Computed formation energy and density of states near the Fermi level of crystals that contain niobium

This table collects formation energy and density of states near the Fermi level for 11 crystals that contain niobium, each calculated with r2SCAN in GPAW.

\begin{tabular}{lrr}
\hline
crystal & formation energy (eV/atom) & DOS within 0.2 eV of the Fermi level (states/eV per atom) \\
\hline
TiNbN2 (I4\_1/amd) & -1.5303 & 0.445 \\
Ti2NbMoN4 (Cmmm) & -1.2827 & 0.472 \\
TaNb3N4 (C2/m) & -1.1188 & 0.363 \\
ZrNb2MoN4 (Cm) & -1.0681 & 0.262 \\
ZrNbW2N4 (Pmm2) & -0.9030 & 0.239 \\
NbMoN2 (P6\_3/mmc) & -0.8950 & 0.273 \\
NbV2CN2 (Pm) & -0.8701 & 0.224 \\
ZrNbIr2 (Amm2) & -0.7527 & 0.581 \\
NbSiAs (P4/nmm) & -0.6531 & 0.185 \\
NbPt6Mo (P-6m2) & -0.4693 & 0.544 \\
Nb3AlPtMo3 (R3) & -0.2784 & 1.142 \\
\hline
\end{tabular}

At the top of the range in density of states near the Fermi level stands Nb3AlPtMo3 with 1.142 states/eV per atom. At the bottom stands NbSiAs with 0.185 states/eV per atom. In this table, formation energy and density of states near the Fermi level show no clear relation. Averaged over the 7 crystals that contain nitrogen, the density of states near the Fermi level is 0.325 states/eV per atom. The remaining crystals average 0.613 states/eV per atom.